# Table of longitudinal speed of sound, elastic constant C33 and elastic constant C12 for crystals of space group P4/nmm

Listed below are 11 crystals of space group P4/nmm with their longitudinal speed of sound, elastic constant C33 and elastic constant C12, all calculated with PET-MAD-S 1.6 using UPET.

```
crystal   longitudinal speed of sound (km/s)  C33 (GPa)  C12 (GPa)
BaClF                                    4.0       59.5         23
ZrSiSe                                   5.6       96.4         64
HfSiSe                                   4.4       64.3         71
ThCu2Ge2                                 4.1      170.5         81
WMoO6                                    6.3      106.7        147
MoSiAs                                   6.4      309.5        157
ZrHfN2                                   6.2      492.0        192
ZrWN                                     4.9      229.7        196
HfTiN2                                   6.5      447.5        204
TiNbN2                                   8.0      520.9        264
VWN                                      5.8      451.7        270
```

As a tendency, the elastic constant C33 increases with the longitudinal speed of sound. The tendency does not hold for ZrSiSe and ThCu2Ge2. Although ZrSiSe has a higher longitudinal speed of sound, 5.6 km/s against 4.1 km/s, its elastic constant C33 of 96.4 GPa is lower than the 170.5 GPa of ThCu2Ge2. WMoO6 and ZrWN also depart from the tendency. Although WMoO6 has the higher longitudinal speed of sound of the two (6.3 km/s against 4.9 km/s), its elastic constant C33 of 106.7 GPa is lower than the 229.7 GPa found for ZrWN. A similar longitudinal speed of sound does not imply a similar elastic constant C33: WMoO6 and ZrHfN2 have longitudinal speeds of sound of 6.3 km/s and 6.2 km/s but elastic constants C33 of 106.7 GPa and 492.0 GPa. Crystals that contain nitrogen, 5 in number, have a mean longitudinal speed of sound of 6.3 km/s, while the rest average 5.1 km/s. The values of longitudinal speed of sound span from 8.0 km/s for TiNbN2 down to 4.0 km/s for BaClF.